**Results for sheets that contain tellurium: electron affinity, ionisation energy and band gap**

Using VASP with LDA, we calculated the electron affinity, ionisation energy and band gap of 8 sheets that contain tellurium. The table summarizes the values. Before these calculations, the structures were relaxed with rev-vdW-DF2.

| crystal | form | electron affinity (eV) | ionisation energy (eV) | band gap (eV) |
|---|---|---|---|---|
| GeBi2Te4 | single layer | 4.47 | 5.4 | 0.9 |
| Ge2Bi3SbTe8 | single layer | 4.43 | 5.3 | 0.9 |
| MoTe2 | single layer | 4.05 | 5.2 | 1.1 |
| GeSnBi4Te8 | 2 layers | 4.64 | 5.1 | 0.5 |
| SnBiSbTe4 | 2 layers | 4.65 | 5.0 | 0.4 |
| WMoTe4 | 2 layers | 4.02 | 5.0 | 1.0 |
| GeBiSbTe4 | 2 layers | 4.46 | 4.9 | 0.5 |
| Ge4Te2SeS | 2 layers | 4.08 | 4.7 | 0.6 |

- Of the crystals in the table, MoTe2 has the largest band gap, at 1.1 eV, and SnBiSbTe4 has the smallest, at 0.4 eV.
- In most cases, a larger band gap goes together with a smaller electron affinity.
- Compare GeBi2Te4 and Ge4Te2SeS: the band gap is larger for GeBi2Te4 (0.9 eV as opposed to 0.6 eV), yet the electron affinity of GeBi2Te4 is larger, at 4.47 eV against 4.08 eV.
- The 5 crystals that contain bismuth have a mean band gap of 0.6 eV. For the others, the mean is 0.9 eV.